Calculations with optB88-vdW in SIESTA 5.4.2 gave band gap and effective hole mass for 8 crystals of four elements. The results are listed below. Before these calculations, the structures had been relaxed with PBEsol. The column for mean atomic mass is not a result of the calculations. It is taken from the formula.

```
crystal             mean atomic mass (u)  band gap (eV)  hole mass (mₑ)
LiIn2CuTe4 (I-4)                     101           0.73             0.2
ZrSn2Pb3O9 (P4mm)                     73           1.68             1.1
Ba2MgHgO4 (P4/mmm)                    70           0.87             1.7
ZrTi2Pb3O9 (P4mm)                     64           1.70             0.5
Zr2HfTiO8 (I-42m)                     45           3.43             1.6
Zr2HfSiO8 (I-42m)                     43           4.02             2.0
GaBPN (P3m1)                          31           0.61             0.4
LiInH2F2 (R3m)                        27           2.15             0.9
```

Where the band gap is larger, the effective hole mass is mostly larger too. LiInH2F2 and Ba2MgHgO4 break the trend. The band gap is larger for LiInH2F2 (2.15 eV) than for Ba2MgHgO4 (0.87 eV). The effective hole mass is smaller for LiInH2F2 (0.9 mₑ) than for Ba2MgHgO4 (1.7 mₑ). Zr2HfSiO8 has the largest effective hole mass in the table, 2.0 mₑ. The smallest effective hole mass belongs to LiIn2CuTe4, with 0.2 mₑ. These calculations do not show whether all of these crystals can be made. Some exist only on paper.